Here are 6 crystals of space group R-3c, each with its elastic constant C44 and lattice parameter c. None of these numbers is measured. They come from PBEsol calculations that I ran in Quantum ESPRESSO 7.5.

```
crystal	C44 (GPa)	c (Å)
CaSiO3	34.0	16.1805
ScBSe3	30.8	19.2510
CaCO3	34.4	16.8787
MgCO3	54.8	14.9330
GaF3	65.3	13.1335
CaGeO3	33.2	16.0374
```

The elastic constant C44 and the lattice parameter c largely move against each other: the higher the one, the smaller the other, as a rule. The tendency does not hold for CaCO3 compared with CaGeO3. Although the elastic constant C44 of CaCO3 is higher (34.4 GPa against 33.2 GPa), its lattice parameter c, 16.8787 Å, is larger than the 16.0374 Å of CaGeO3. Consider CaCO3 34.4 GPa, CaSiO3 34.0 GPa, CaGeO3 33.2 GPa. Each step swaps one element for the next one down its group, and each step brings a fall in elastic constant C44. The highest elastic constant C44 in the table belongs to GaF3, at 65.3 GPa, and the lowest to ScBSe3, at 30.8 GPa.